# Computed volume per atom, density and formation energy for crystals that contain aluminium

The 7 crystals that contain aluminium in the table below were calculated with PBE in VASP, and for each we give the volume per atom, density and formation energy.

| crystal | structure | volume per atom (Å³) | density (g/cm³) | formation energy (eV/atom) |
|---|---|---|---|---|
| Al8Bi3Sb3P2 | P3m1 | 28.707 | 4.591 | -0.11 |
| AlGaIn2As4 | Pm | 26.574 | 4.890 | -0.29 |
| AlGa3In3As7 | R3m | 26.209 | 5.001 | -0.29 |
| AlB6P7 | R3m | 12.792 | 2.862 | -0.32 |
| AlCoNiPt | P4mm | 12.616 | 11.178 | -0.33 |
| AlAu | P2_1/m | 17.633 | 10.545 | -0.41 |
| Zr2AlAsTe2 | P-4m2 | 22.925 | 6.513 | -0.84 |

Broadly, where the volume per atom is larger, the formation energy is higher too. Zr2AlAsTe2 and AlB6P7 run against this pattern. Zr2AlAsTe2 has the larger volume per atom (22.925 Å³ vs. 12.792 Å³), and still its formation energy, -0.84 eV/atom, is lower than the -0.32 eV/atom found for AlB6P7. Of all the entries, Al8Bi3Sb3P2 reaches the highest formation energy (-0.11 eV/atom), while Zr2AlAsTe2 has the lowest formation energy (-0.84 eV/atom).

PBE usually gives volumes slightly larger than measured, and so densities that are slightly too low.